**Crystals that contain aluminium and their density, formation energy and mean nearest-neighbour distance**

For 12 crystals that contain aluminium, the table gives the density, formation energy and mean nearest-neighbour distance. These values come from calculations with AM05, carried out in SIESTA. The mean atomic mass comes straight from the formula and is not an outcome of the calculations.

```
crystal	density (g/cm³)	formation energy (eV/atom)	mean nearest-neighbour distance (Å)	mean atomic mass (u)
Al2Cu2Ag (R3m)	6.8	-0.05	2.603	58
AlWN2 (P3m1)	9.0	-0.76	1.896	60
SrAl2SnO6 (P4/mmm)	5.7	-2.44	2.003	36
YAl3O6 (R3)	4.6	-3.11	1.911	27
AlB3P4 (P-43m)	2.7	-0.23	2.060	23
Al4PN3 (P-43m)	2.9	-0.96	1.998	23
Al2GaInTe2Se2 (C2)	5.0	-0.32	2.664	81
AlGaIn2As4 (P-42m)	5.0	-0.30	2.531	78
AlCu (R-3m)	5.7	-0.11	2.587	45
AlIn3O6 (R3)	6.6	-1.89	2.006	47
LiAlGe (half-Heusler)	3.3	-0.25	2.593	36
Al2GaInN4 (P-4m2)	5.1	-0.87	1.946	37
```

On the whole, crystals with a larger mean nearest-neighbour distance also have a higher formation energy, though the pattern is not without exceptions. The tendency does not always hold. For SrAl2SnO6 the mean nearest-neighbour distance is 2.003 Å, for AlWN2 it is 1.896 Å. The formation energy of SrAl2SnO6 is -2.44 eV/atom, which is lower than the -0.76 eV/atom of AlWN2. Averaged over the 3 crystals that contain oxygen, the formation energy comes to -2.48 eV/atom. For the remaining crystals the mean is -0.43 eV/atom.